For 11 crystals of space group Cmmm that contain tantalum, the density of states near the Fermi level and Fermi velocity given here were computed at the PBE level using FLEUR MaX-R8.1. All calculations start from structures relaxed with PBEsol.

| crystal | DOS within 0.2 eV of the Fermi level (states/eV per atom) | mean Fermi velocity (×10⁵ m/s) |
|---|---|---|
| TaW | 0.71 | 6.670 |
| TiTaSi2 | 0.54 | 4.645 |
| HfTa3 | 1.47 | 3.762 |
| TaMo3 | 0.47 | 7.144 |
| TaCo2Mo | 0.92 | 4.011 |
| TaSi | 0.41 | 8.373 |
| TaNb | 1.38 | 5.437 |
| TiTaAl2 | 0.61 | 4.456 |
| TaW3 | 0.37 | 7.494 |
| TaMo | 0.67 | 6.983 |
| TiTa3 | 1.59 | 3.456 |

The highest Fermi velocity in the table belongs to TaSi (8.373 ×10⁵ m/s), and the lowest to TiTa3 (3.456 ×10⁵ m/s). There is a general tendency for the density of states near the Fermi level to decrease as the Fermi velocity increases, with some departures from it. TaW and TiTaSi2 run counter to this tendency. TaW has the higher Fermi velocity of the two, 6.670 ×10⁵ m/s against 4.645 ×10⁵ m/s, but a higher density of states near the Fermi level, 0.71 states/eV per atom against 0.54 states/eV per atom. Averaged over the 3 crystals that contain titanium, the Fermi velocity is 4.186 ×10⁵ m/s. The remaining crystals average 6.234 ×10⁵ m/s.